Listed are 10 crystals of space group P4/nmm together with their densities of states near the Fermi level. The numbers come from calculations with PBEsol, run in FLEUR. The geometries used here come from an earlier relaxation with PBE, not with the method that produced the tabulated values. The mean atomic mass column is derived from the formula and is not a computed property.

| crystal | DOS within 0.2 eV of the Fermi level (states/eV per atom) | mean atomic mass (u) |
|---|---|---|
| ZrNiP2 | 0.439 | 52.97 |
| ZrBrCl | 1.545 | 68.86 |
| Cu2As | 0.359 | 67.34 |
| LaCuSbO | 0.321 | 85.05 |
| Pt2Sb | 0.481 | 170.64 |
| BeCuP | 0.168 | 34.51 |
| LaMnSbO | 0.662 | 82.90 |
| TaAlN | 0.380 | 73.98 |
| PtSi | 0.148 | 111.58 |
| NiPdGe | 0.178 | 79.25 |

There is no clear trend linking the density of states near the Fermi level to the mean atomic mass in this set. The highest density of states near the Fermi level in the table belongs to ZrBrCl, at 1.545 states/eV per atom. At the other end, PtSi has the lowest density of states near the Fermi level, at 0.148 states/eV per atom.